## Calculated minimum direct gap and formation energy of crystals that contain tin

The following 8 crystals that contain tin were calculated with TPSS in VASP, and the table gives their minimum direct gap and formation energy.

| crystal | minimum direct gap (eV) | formation energy (eV/atom) |
|---|---|---|
| SrSnO3 (R-3c) | 2.038 | -2.31 |
| GeSnO4 (Cmmm) | 0.880 | -1.71 |
| SnO2 (Pbca) | 1.162 | -1.67 |
| HfSnN2F2 (P-4m2) | 1.739 | -1.63 |
| RbSnBr3 (cubic perovskite) | 0.677 | -1.29 |
| SnO2 (Fd-3m) | 1.517 | -1.23 |
| Ca2Sn (antifluorite) | 0.691 | -0.64 |
| MgSnSbP (I2_12_12_1) | 0.529 | -0.22 |

A larger minimum direct gap mostly goes with a lower formation energy in this set. The tendency does not hold for HfSnN2F2 compared with GeSnO4. With a larger minimum direct gap (1.739 eV, against 0.880 eV for GeSnO4), HfSnN2F2 has a higher formation energy, -1.63 eV/atom against -1.71 eV/atom. A mean formation energy of -1.73 eV/atom is found for the 4 crystals that contain oxygen, and one of -0.94 eV/atom for the rest. In this table the formation energy is highest for MgSnSbP and lowest for SrSnO3, with values of -0.22 eV/atom and -2.31 eV/atom.